Calculated density and elastic constant C33 for crystals of space group R3

Calculated density and elastic constant C33 of 13 crystals of space group R3. Method SevenNet-l3i5, program SevenNet 0.13.0.

```
crystal     density (g/cm³)  C33 (GPa)
Mg5ZnSe6               3.45       75.2
Li2NbBiS6              4.04       43.3
Li2TaNbS6              4.10       80.6
MgZnSi2O6              4.37      308.9
Ge3Sn3P8               4.41       39.5
Sc2AlInO6              4.80      243.5
MgZnGe2O6              5.38      254.6
LaLuYScO6              5.63      171.9
MgCuGeSnO6             5.71      214.2
MgZnSn2O6              5.94      202.5
CrFeCo6Si8             6.43      320.3
FeCo3Si4               6.56      343.2
Co3IrSi4               8.60      326.4
```

Density and elastic constant C33 tend to rise together in this table. For LaLuYScO6 the density is higher than for MgZnSi2O6 (5.63 g/cm³, 4.37 g/cm³), but the elastic constant C33 is lower (171.9 GPa, 308.9 GPa). The tendency also fails for MgZnSn2O6 and MgZnGe2O6: with a higher density than MgZnGe2O6 (5.94 g/cm³ against 5.38 g/cm³), MgZnSn2O6 still has a lower elastic constant C33 (202.5 GPa against 254.6 GPa). FeCo3Si4 tops the table in elastic constant C33 with 343.2 GPa, and Ge3Sn3P8 comes last with 39.5 GPa.

The calculations leave open whether every crystal here can be made. Some are known only on paper.